We use SIESTA with PBEsol to calculate the mean nearest-neighbour distance and work function of 7 films with (0001) faces. The table shows the results.

```
crystal       crystal structure                     film  mean nearest-neighbour distance (Å)  work function (eV)
Li2AgP(0001)           P6_3/mmc                    7.7 Å                                 2.52                 1.9
La(0001)                      –  15 Å, La at the surface                                 3.64                 2.5
Mg(0001)                   R-3m                    5.2 Å                                 3.16                 3.2
Ti3Ag(0001)            P6_3/mmc                    7.2 Å                                 2.80                 3.9
Sb(0001)                   R-3m                   14.7 Å                                 2.94                 4.2
Ag(0001)                      –   7 Å, Ag at the surface                                 2.85                 4.5
Te(0001)                      –  14 Å, Te at the surface                                 3.00                 4.8
```

The mean nearest-neighbour distance ranges from 2.52 Å for Li2AgP(0001) up to 3.64 Å for La(0001). For this set of crystals, knowing the mean nearest-neighbour distance tells us little about the work function.